Scope: 14 crystals that contain barium. Quantities: transverse speed of sound, band gap and longitudinal speed of sound. Method: PBEsol, run in the unnamed plane-wave code.

| crystal | structure | transverse speed of sound (km/s) | band gap (eV) | longitudinal speed of sound (km/s) |
|---|---|---|---|---|
| Ba3Na3BiP2 | P-6 | 2.1 | 0.490 | 3.6 |
| Ba3Sr | Fm-3m | 1.3 | 0.000 | 2.2 |
| Ba2Na3SrP3 | Amm2 | 2.7 | 0.997 | 4.5 |
| Ba3SrNb2Al2O12 | I4mm | 4.2 | 0.432 | 7.1 |
| Ba2ZrHfO6 | P4/mmm | 3.7 | 3.292 | 6.4 |
| BaSrSbCl | P4/mmm | 2.0 | 0.000 | 3.5 |
| Ba3Na3Bi2P | P-6 | 1.9 | 0.523 | 3.2 |
| BaSr2Pt3Sb3 | R32 | 1.8 | 0.000 | 3.5 |
| Ba2SrCaAg4Bi4 | C2/m | 1.8 | 0.000 | 3.1 |
| Ba2ZrGeO6 | Amm2 | 3.5 | 2.126 | 5.9 |
| Ba2TiMoO6 | Fm-3m | 4.0 | 0.000 | 7.0 |
| BaBiAsO6 | P312 | 2.5 | 1.744 | 4.8 |
| Ba2TiSiO6 | Fm-3m | 4.4 | 2.365 | 7.5 |
| BaCa3 | Fm-3m | 1.9 | 0.000 | 3.3 |

Sorting by transverse speed of sound shows a tendency: a higher transverse speed of sound is usually paired with a higher longitudinal speed of sound. Ba3Na3Bi2P departs from the tendency relative to BaSr2Pt3Sb3: a higher transverse speed of sound (1.9 km/s against 1.8 km/s) with a lower longitudinal speed of sound (3.2 km/s against 3.5 km/s).

Of all entries, Ba2TiSiO6 has the highest longitudinal speed of sound (7.5 km/s). The lowest belongs to Ba3Sr (2.2 km/s). The 6 crystals that contain oxygen have a mean longitudinal speed of sound of 6.5 km/s. The others average 3.4 km/s.